## Crystals of space group P6_3/mmc that contain iridium: lattice parameter a and density

The values of lattice parameter a and density in this table are calculated, not measured. They come from LDA runs in SIESTA for 6 crystals of space group P6_3/mmc that contain iridium. The column of mean atomic mass comes from the formula, not from the calculations.

| crystal | a (Å) | density (g/cm³) | mean atomic mass (u) |
|---|---|---|---|
| Ir2Si | 4.140 | 17.1 | 137.5 |
| PdIrGe | 4.215 | 14.5 | 123.8 |
| NiIrGe | 4.150 | 13.8 | 107.8 |
| Cu3Ir | 5.122 | 13.5 | 95.7 |
| SrIrAs | 4.165 | 8.9 | 118.3 |
| Al3Ir | 4.243 | 7.6 | 68.3 |

In this table, the mean atomic mass tends to be lower where the lattice parameter a is larger. PdIrGe has a larger lattice parameter a than NiIrGe, at 4.215 Å against 4.150 Å. Yet its mean atomic mass is higher, at 123.8 u against 107.8 u. Ir2Si and NiIrGe are close in lattice parameter a: 4.140 Å and 4.150 Å. In mean atomic mass they are far apart: 137.5 u and 107.8 u. Of all entries, Cu3Ir shows the largest lattice parameter a (5.122 Å). The smallest lattice parameter a belongs to Ir2Si (4.140 Å).